Computed mean nearest-neighbour distance and band gap of crystals of four elements

For 12 crystals of four elements we calculated the mean nearest-neighbour distance and band gap with r2SCAN in the unnamed plane-wave code, and the results are gathered in the table below. The mean atomic mass in the table was not calculated but simply worked out from each formula.

| crystal | structure | mean atomic mass (u) | mean nearest-neighbour distance (Å) | band gap (eV) |
|---|---|---|---|---|
| Li2TaNbO6 | P4/m | 38 | 2.05 | 2.51 |
| Mg2ZnCdSe4 | I-42m | 68 | 2.51 | 2.24 |
| KTaBi2O6 | P4mm | 73 | 2.16 | 2.21 |
| ZrHfGe2O6 | Pmm2 | 51 | 2.05 | 1.67 |
| CdCu2SiS4 | I-42m | 49 | 2.24 | 1.40 |
| MgZn6CdO8 | Cm | 41 | 1.98 | 1.30 |
| YSb2BrO4 | P4/mmm | 60 | 2.34 | 1.11 |
| Sn3PbSeS3 | P4/mmm | 92 | 2.95 | 0.00 |
| Ni2Cu3AgSn2 | Pm | 82 | 2.59 | 0.00 |
| Zr3HfSi2C2 | Pm | 67 | 2.36 | 0.00 |
| NiCu3Ag2Sn2 | R3m | 88 | 2.62 | 0.00 |
| TaW3Si7Ge | Cm | 83 | 2.62 | 0.00 |

On the whole, the mean atomic mass follows the mean nearest-neighbour distance: where the mean nearest-neighbour distance is larger, the mean atomic mass tends to be higher too. YSb2BrO4 and KTaBi2O6 break the pattern: YSb2BrO4 has the larger mean nearest-neighbour distance of the two (2.34 Å versus 2.16 Å), and still its mean atomic mass (60 u) is lower than that of KTaBi2O6 (73 u). Of all the crystals in the table, Sn3PbSeS3 has the largest mean nearest-neighbour distance at 2.95 Å, while MgZn6CdO8 has the smallest at 1.98 Å.

Calculations of this kind do not tell us whether all of these crystals can actually be made, and some of them exist only on paper.